Computed work function and density of states near the Fermi level for films with (100) faces

For 16 films with (100) faces, we calculate the work function and density of states near the Fermi level with PBE, running the calculations in VASP 6.6.1, and collect the results in the table below. The atomic positions and cell shapes are relaxed beforehand with LDA.

| crystal | crystal structure | film | work function (eV) | DOS within 0.2 eV of the Fermi level (states/eV per atom) |
|---|---|---|---|---|
| HfSi(100) | Pnma | 6.8 Å | 2.8 | 0.46 |
| BaZrGe2(100) | Pmn2_1 | 5.8 Å | 2.9 | 0.50 |
| SrSi(100) | – | 9 Å, Sr at the surface | 3.2 | 0.67 |
| SrScSi2(100) | – | 9 Å, Sc at the surface | 3.9 | 1.10 |
| LiZrSiP(100) | P4/nmm | 7.1 Å | 4.0 | 0.41 |
| CaZnBeGe2(100) | P4/nmm | 6.1 Å | 4.2 | 0.42 |
| Al4CuRh(100) | I422 | 11.9 Å | 4.2 | 0.45 |
| TaAl2Ni(100) | I-4m2 | 5.6 Å | 4.3 | 0.70 |
| YIr2Si2(100) | I4/mmm | 10.0 Å | 4.4 | 0.53 |
| NbAs2(100) | C2/m | 8.1 Å | 4.5 | 0.47 |
| Ni2SiGe(100) | P2_1 | 18.2 Å | 4.5 | 0.38 |
| TaMnGe4(100) | C2/m | 16.3 Å | 4.6 | 0.49 |
| W3Si4Ge2(100) | C2/m | 17.8 Å | 4.6 | 0.31 |
| Au(100) | I4/mmm | 8.5 Å | 4.9 | 0.30 |
| VO2(100) | P4_2/mnm | 4.5 Å | 5.2 | 0.93 |
| Ti3Ir3S2O10(100) | – | 10 Å, S at the surface | 6.2 | 0.61 |

The largest work function belongs to Ti3Ir3S2O10(100) (6.2 eV) and the smallest to HfSi(100) (2.8 eV). The work function and the density of states near the Fermi level show no clear relation in this table.